This covers 12 crystals of space group Amm2 that contain cadmium. For each one the table gives Young's modulus and volume per atom, calculated with PET-MAD-S 1.6 in UPET 0.3.1.

\begin{tabular}{lrr}
\hline
crystal & Young's modulus (GPa) & volume per atom (Å³) \\
\hline
Be3CdSeS3 & 93 & 17.8 \\
BeCd2 & 67 & 19.0 \\
CdCu3SeS3 & 40 & 19.6 \\
Zn3CdSeS3 & 70 & 21.7 \\
CdCu2SnSe2S2 & 59 & 22.8 \\
Mg3CdSeS3 & 51 & 24.2 \\
MgCd2HgS4 & 43 & 24.9 \\
La2Mg3Cd5 & 42 & 25.3 \\
CdHg3SeS3 & 36 & 26.8 \\
MgCd2HgSe4 & 42 & 28.4 \\
Mg2Cd2Te3Se & 35 & 32.6 \\
MgCd2HgTe4 & 29 & 34.9 \\
\hline
\end{tabular}

- Of all these crystals, MgCd2HgTe4 has the largest volume per atom and Be3CdSeS3 the smallest. The values are 34.9 Å³ and 17.8 Å³.
- There is a rough inverse trend. A larger volume per atom mostly comes with a lower Young's modulus.
- CdCu3SeS3 and Mg3CdSeS3 are a counterexample. With 24.2 Å³ against 19.6 Å³, Mg3CdSeS3 has the larger volume per atom. But its Young's modulus is higher: 51 GPa, against 40 GPa for CdCu3SeS3.
- The series MgCd2HgS4 24.9 Å³, MgCd2HgSe4 28.4 Å³, MgCd2HgTe4 34.9 Å³ changes just one element, down a group. The volume per atom goes up each time.